**Defect formation energy and outward shift of the neighbours for point defects in crystals that contain titanium**

Listed: defect formation energy and outward shift of the neighbours of 11 point defects in crystals that contain titanium. All values were calculated with PET-MAD-S 1.6 in UPET 0.3.1.

```
crystal	crystal structure	defect	defect formation energy (eV)	mean outward shift of neighbours (Å)
TiTaNbO6	C2/m	Nb-on-Ta antisite (site 1 of 2), cell of 36 atoms	0.52	0.02
TiNbAl6	Cmmm	Nb-on-Ti antisite, cell of 48 atoms	-0.16	0.01
TiAl	P4/mmm	Ti-on-Al antisite, cell of 32 atoms	2.26	-0.01
ZrTi3Si3Ge	Pm	Ti-on-Zr antisite, cell of 32 atoms	0.34	-0.05
TiAl6Mo	C2/m	Mo-on-Al antisite (next to 8 Al, 2 Mo and 2 Ti), cell of 24 atoms	1.40	0.00
ZrHfTi2W8	P3m1	Zr-on-Ti antisite (next to 1 Hf, 3 Ti and 12 W), cell of 36 atoms	-0.32	0.02
Hf2TiN3	C2/m	Hf vacancy (site 1 of 2), cell of 35 atoms	1.59	0.07
TiNbAlC	P-6m2	Ti vacancy, +0.5% biaxial strain in the (0001) plane, cell of 31 atoms	4.78	0.04
TiTaAl6	P4/mmm	Ti vacancy, cell of 31 atoms	3.14	-0.03
Hf2TiCN2	P-3m1	Hf vacancy, cell of 23 atoms	5.34	0.07
Ti6SiGe2	P-62m	Ge vacancy, cell of 53 atoms	3.77	-0.05
```

Of all entries, the defect formation energy is highest for the Hf vacancy in Hf2TiCN2, at 5.34 eV, and lowest for the Zr-on-Ti antisite in ZrHfTi2W8, at -0.32 eV. In this set, the defect formation energy and the outward shift of the neighbours appear unrelated. All defects were taken as neutral. Their energies refer to atoms exchanged with the pure elements.